**Crystals that contain indium: elastic constant C11 and elastic constant C33**

The table lists the elastic constant C11 and elastic constant C33 of 16 crystals that contain indium, calculated with GFN1-xTB in tblite.

```
crystal     structure  C11 (GPa)  C33 (GPa)
Ga3InAsN3        P3m1        119      148.1
AlIn6As3P4        R3m         90      104.8
Ga4InAs5          R3m         96      107.9
Ga4InAs4P         I-4         95       90.4
Al2GaIn2P5        R3m        116      129.1
In5As3P2          R3m         86       91.4
In4As3P           R3m         81       86.9
In5P4N            R3m        104      110.1
GaInAsP          P3m1        100      134.2
Ga2InBAs4        P3m1        101      165.3
AlIn5As2P4       P3m1         95      119.3
AlGa4InAs6       P3m1         97      124.8
In6As3P2N        P31m         85      107.8
In6P5N           P31m        102      123.4
AlIn6As2P5        R3m         93      107.0
In4AsP3          P3m1         94      118.0
```

Across the table, the elastic constant C33 spans from 86.9 GPa for In4As3P up to 165.3 GPa for Ga2InBAs4. A higher elastic constant C33 generally goes with a higher elastic constant C11, although not in every case. A departure from this pattern appears for AlGa4InAs6 and In5P4N. The elastic constant C33 is higher for AlGa4InAs6 (124.8 GPa) than for In5P4N (110.1 GPa), yet the elastic constant C11 is lower for AlGa4InAs6 (97 GPa) than for In5P4N (104 GPa). For the 12 crystals that contain phosphorus, the mean elastic constant C33 is 110.2 GPa. The remaining crystals average 136.5 GPa. The calculations say nothing about whether each of these crystals can be made. Several exist only on paper.